We tabulate the surface energy relative to the bulk and H2, ionisation energy and band gap for 6 films with (100) faces that contain germanium. Every entry was calculated. The method is PBEsol, and the program is GPAW.

| crystal | crystal structure | film | surface energy against bulk and H2 (J/m²) | ionisation energy (eV) | band gap (eV) |
|---|---|---|---|---|---|
| GeSiC2(100) | P-4m2 | 11.0 Å, H-capped | -0.2 | 4.704 | 1.768 |
| Si3Ge(100) | Fmm2 | 11.7 Å, H-capped | 0.2 | 4.503 | 0.731 |
| SiGe(100) | I-4m2 | 3.9 Å, H-capped | 0.3 | 4.936 | 1.919 |
| SiGe5(100) | I-4m2 | 4.0 Å, H-capped | 0.3 | 4.911 | 1.875 |
| SiGe3(100) | C2/m | 19.5 Å, H-capped | 0.3 | 4.399 | 0.553 |
| GeSn(100) | Pmna | 4.3 Å, H-capped | 0.4 | 4.925 | 1.465 |

- The band gap mostly grows with the ionisation energy. A few crystals may break this pattern.
- GeSn(100) and GeSiC2(100) go against this tendency. GeSn(100) has the higher ionisation energy, 4.925 eV against 4.704 eV. Yet its band gap is smaller, 1.465 eV against 1.768 eV.
- The band gap ranges from 0.553 eV to 1.919 eV. The low end is SiGe3(100). The high end is SiGe(100).